The table lists the band gaps of 15 crystals of space group Cm, calculated with LDA in GPAW. The geometries come from an earlier relaxation with PBEsol. Unlike the other columns, the mean atomic mass is fixed by the formula alone.

\begin{tabular}{lrr}
\hline
crystal & mean atomic mass (u) & band gap (eV) \\
\hline
Tl3AsSe2S & 125 & 0.279 \\
Al2GaIn3Sb6 & 100 & 0.000 \\
AlGa2InSe6 & 76 & 0.358 \\
W2MoSi5Ge & 75 & 0.000 \\
SiSn & 73 & 0.000 \\
Sn4Se3S5 & 73 & 0.355 \\
Mn2CuAsSe4 & 71 & 0.181 \\
Ga3InAsP3 & 61 & 0.837 \\
GaAl3As4 & 56 & 1.232 \\
AlGaIn2P4 & 56 & 1.099 \\
AlGa3P2N2 & 41 & 0.000 \\
YSc3Ga2N6 & 37 & 1.985 \\
YAl3N4 & 28 & 2.479 \\
Sc2Al3GaN6 & 27 & 1.440 \\
GaAl3N4 & 26 & 3.597 \\
\hline
\end{tabular}

A mean band gap of 1.900 eV holds for the 5 crystals that contain nitrogen, and one of 0.434 eV for the others. On the whole, the mean atomic mass falls as the band gap rises, though not in every case.

The tendency does not hold for AlGa2InSe6 and AlGa3P2N2: the band gap of AlGa2InSe6 is larger (0.358 eV against 0.000 eV), but its mean atomic mass, 76 u, is higher than that of AlGa3P2N2, 41 u. Also contrary to the tendency, Tl3AsSe2S has a larger band gap than SiSn, 0.279 eV compared with 0.000 eV, while its mean atomic mass, at 125 u, is higher than the 73 u found for SiSn.